Calculated volume per atom and net spin moment per atom for 8 crystals of space group C2 (PBE, VASP). The column of mean atomic mass was worked out from the formulae, not calculated.

| crystal | volume per atom (Å³) | net moment per atom (μB) | mean atomic mass (u) |
|---|---|---|---|
| Co6BP | 10.00 | 0.79 | 49.42 |
| Na4IrRuO6 | 11.60 | 0.25 | 40.10 |
| V3Co3AsP | 12.31 | 0.13 | 54.44 |
| NaFeP2S7 | 24.13 | 0.09 | 33.20 |
| Ca2Fe2Ge | 20.62 | 0.00 | 52.90 |
| CoCu2SnS4 | 19.72 | 0.00 | 54.12 |
| CoCu2SnSe4 | 23.18 | 0.00 | 77.58 |
| CoCu2SnTe4 | 28.37 | 0.00 | 101.89 |

Taking only the 3 crystals that contain phosphorus gives a mean net spin moment per atom of 0.34 μB. All other entries give 0.05 μB. Most crystals with a larger volume per atom have a smaller net spin moment per atom, but the trend is not strict. Compare NaFeP2S7 with CoCu2SnS4: NaFeP2S7 has the larger volume per atom (24.13 Å³ against 19.72 Å³) but the larger net spin moment per atom (0.09 μB against 0.00 μB).